Collected below are the volume per atom and density of 6 crystals of space group Cmmm, obtained from PBE+D3(BJ) calculations carried out with the unnamed code. The column for mean atomic mass stands apart from the others, being derived from the formula rather than calculated.

```
crystal  volume per atom (Å³)  density (g/cm³)  mean atomic mass (u)
CaSe                    23.32            4.239                 59.52
NaI                     33.22            3.746                 74.95
KGe2                    28.25            3.612                 61.45
TiAl2                   15.30            3.684                 33.94
TiAs                    15.75            6.473                 61.39
WBr2Cl2                 33.82            4.071                 82.91
```

The table shows a general tendency for the volume per atom to rise with the mean atomic mass, even if individual crystals depart from it. The tendency is not without exceptions. Thus TiAs has a higher mean atomic mass than CaSe (61.39 u against 59.52 u), yet its volume per atom is smaller: 15.75 Å³ compared with 23.32 Å³. The largest volume per atom in the table, 33.82 Å³, belongs to WBr2Cl2, whereas TiAl2 has the smallest, 15.30 Å³.